Results for point defects in crystals that contain germanium: gap between filled and empty levels and maximum atomic spin moment

The table lists gap between filled and empty levels and maximum atomic spin moment for 16 point defects in crystals that contain germanium, all calculated with PBEsol in the unnamed plane-wave code.

\begin{tabular}{lrrrr}
\hline
crystal & crystal structure & defect & gap between filled and empty levels (eV) & max. spin moment of an atom (μB) \\
\hline
GeO2 & rutile & 25\% Fe & 0.00 & 1.49 \\
MgGeO3 & R-3 & Na-doped, cell of 40 atoms & 0.00 & 0.09 \\
CaGe2O5 & P-1 & In-doped, cell of 32 atoms & 0.00 & 0.20 \\
Ge2SnO6 & C2/c & Bi-doped, cell of 36 atoms & 0.00 & 0.16 \\
HfGeO4 & F-43m & In-doped, cell of 24 atoms & 0.00 & 0.16 \\
Ge3N4 & Fd-3m & 3.12\% C & 0.00 & 0.23 \\
MgGeAs2 & I-42d & Co-doped, cell of 40 atoms & 0.00 & 0.64 \\
YNbGe2O8 & I-4 & Ge vacancy (site 2 of 2), cell of 23 atoms & 0.00 & 0.60 \\
Sr2GeS4 & P2\_1/m & Lu-doped, cell of 28 atoms & 0.10 & 0.16 \\
Sr2GeO4 & Ama2 & Y-doped, cell of 28 atoms & 0.29 & 0.18 \\
Sr3GeO5 & P-43m & Bi-doped, cell of 36 atoms & 0.30 & 0.17 \\
Sc2Ge2O7 & C2/m & Bi-doped, cell of 33 atoms & 0.41 & 0.22 \\
SiGeO4 & C2 & F interstitial, cell of 37 atoms & 0.41 & 0.33 \\
Ca2GeO4 & P2\_1/c & N-doped, cell of 28 atoms & 0.45 & 0.54 \\
CaTiGeO5 & C2/c & P-doped, cell of 32 atoms & 0.53 & 0.31 \\
Al2Ga2GeO8 & C2/m & N-doped, cell of 26 atoms & 1.02 & 0.58 \\
\hline
\end{tabular}

The maximum atomic spin moment ranged from 0.09 μB for Na-doped MgGeO3 to 1.49 μB for GeO2 with 25% Fe. The data gave no sign of a clear link between maximum atomic spin moment and gap between filled and empty levels.